Computed surface energy and mean nearest-neighbour distance of films that contain gold

The following 6 films that contain gold were calculated with MACE-MPA-0 in MACE 0.3.16. The table gives their surface energy and mean nearest-neighbour distance.

| crystal | crystal structure | film | surface energy (J/m²) | mean nearest-neighbour distance (Å) |
|---|---|---|---|---|
| CdAuSn8(010) | C222 | 17.7 Å | 0.37 | 2.91 |
| YAuPb(110) | half-Heusler | 14.3 Å | 0.85 | 2.93 |
| Y3Au2(100) | P4/mbm | 4.0 Å | 1.03 | 2.94 |
| TiAu2(110) | I4/mmm | 7.2 Å | 1.07 | 2.79 |
| HfGaAu(11-20) | P-6m2 | 4.5 Å | 1.25 | 2.86 |
| Zr2AuIrSn2(11-20) | R3m | 6.8 Å | 1.35 | 2.74 |

Crystals with a larger mean nearest-neighbour distance tend to have a lower surface energy, though not without exception. Y3Au2(100) is an exception to this: its mean nearest-neighbour distance is larger than that of CdAuSn8(010) (2.94 Å against 2.91 Å), yet its surface energy is higher (1.03 J/m² against 0.37 J/m²).